## Poisson's ratio and band gap across a set of crystals of space group Fm-3m that contain iodine

The table gives calculated values of the Poisson's ratio and band gap for 6 crystals of space group Fm-3m that contain iodine. The calculations were done in the unnamed code with PBEsol.

```
crystal    Poisson's ratio  band gap (eV)
Cs2GePbI6           0.2921           0.75
Cs2SnI6             0.2919           0.00
Cs2WI6              0.2791           0.00
Cs2ZrI6             0.2722           1.65
Cs2HfI6             0.2664           2.02
Na6CdI8             0.2640           2.57
```

Looking at the Poisson's ratio, the two ends of the range are Cs2GePbI6 with 0.2921 and Na6CdI8 with 0.2640. On the whole, the band gap tends to be smaller where the Poisson's ratio is higher. An exception is Cs2GePbI6: its Poisson's ratio is higher than that of Cs2WI6 (0.2921 against 0.2791), yet its band gap is larger (0.75 eV against 0.00 eV).